The table below gathers 7 crystals that contain silver and gives their mean nearest-neighbour distance, formation energy, density of states near the Fermi level and Fermi velocity, all calculated with LDA in ABINIT.

```json
[
  {"crystal": "MgAgSb (half-Heusler)", "mean nearest-neighbour distance (Å)": 2.77, "formation energy (eV/atom)": -0.274, "DOS within 0.2 eV of the Fermi level (states/eV per atom)": 0.159, "mean Fermi velocity (×10⁵ m/s)": 7.298},
  {"crystal": "MgAgBi (half-Heusler)", "mean nearest-neighbour distance (Å)": 2.84, "formation energy (eV/atom)": -0.171, "DOS within 0.2 eV of the Fermi level (states/eV per atom)": 0.207, "mean Fermi velocity (×10⁵ m/s)": 8.518},
  {"crystal": "Al2CuAg (R3m)", "mean nearest-neighbour distance (Å)": 2.58, "formation energy (eV/atom)": -0.042, "DOS within 0.2 eV of the Fermi level (states/eV per atom)": 0.273, "mean Fermi velocity (×10⁵ m/s)": 9.038},
  {"crystal": "ZnAgSb (half-Heusler)", "mean nearest-neighbour distance (Å)": 2.72, "formation energy (eV/atom)": 0.091, "DOS within 0.2 eV of the Fermi level (states/eV per atom)": 0.296, "mean Fermi velocity (×10⁵ m/s)": 10.178},
  {"crystal": "CdAgSb (half-Heusler)", "mean nearest-neighbour distance (Å)": 2.81, "formation energy (eV/atom)": 0.008, "DOS within 0.2 eV of the Fermi level (states/eV per atom)": 0.306, "mean Fermi velocity (×10⁵ m/s)": 9.391},
  {"crystal": "AgIr3 (P4/mmm)", "mean nearest-neighbour distance (Å)": 2.66, "formation energy (eV/atom)": 0.206, "DOS within 0.2 eV of the Fermi level (states/eV per atom)": 0.720, "mean Fermi velocity (×10⁵ m/s)": 5.343},
  {"crystal": "AgMo3 (P4/mmm)", "mean nearest-neighbour distance (Å)": 2.61, "formation energy (eV/atom)": 0.376, "DOS within 0.2 eV of the Fermi level (states/eV per atom)": 0.783, "mean Fermi velocity (×10⁵ m/s)": 5.512}
]
```

There is a general trend linking the two properties. Crystals whose formation energy is higher mostly have a density of states near the Fermi level that is higher too. ZnAgSb and CdAgSb go against the tendency: ZnAgSb has the higher formation energy of the two (0.091 eV/atom against 0.008 eV/atom), while its density of states near the Fermi level is lower (0.296 states/eV per atom against 0.306 states/eV per atom). The formation energy spans a range from −0.274 eV/atom for MgAgSb up to 0.376 eV/atom for AgMo3.